Crystals that contain selenium, Young's modulus and Poisson's ratio

For 9 crystals that contain selenium, we calculated the Young's modulus and Poisson's ratio with PBEsol+D3, using GPAW. The results are collected in the following table.

```
crystal,Young's modulus (GPa),Poisson's ratio
BeSe (rock salt),184.2,0.18
BeSe (zinc blende),131.5,0.23
BeSe (NiAs type),89.7,0.34
BeSe (wurtzite),130.8,0.23
Mg3ZnSe4 (P-43m),45.9,0.36
Ba4SeS3 (Pm-3m),64.4,0.26
Cd3Te2Se (I-4m2),38.1,0.37
Zn3Te2Se (I-4m2),66.4,0.31
GeSeS (P3m1),56.0,0.27
```

On the whole, a higher Young's modulus tends to come with a lower Poisson's ratio. An exception: BeSe (NiAs type) has a Young's modulus of 89.7 GPa and Ba4SeS3 one of 64.4 GPa, so the Young's modulus of BeSe (NiAs type) is higher. Even so, the Poisson's ratio of BeSe (NiAs type) (0.34) is higher than that of Ba4SeS3 (0.26). Splitting the table helps here: the 4 crystals that contain beryllium have an average Poisson's ratio of 0.24, the other crystals one of 0.31.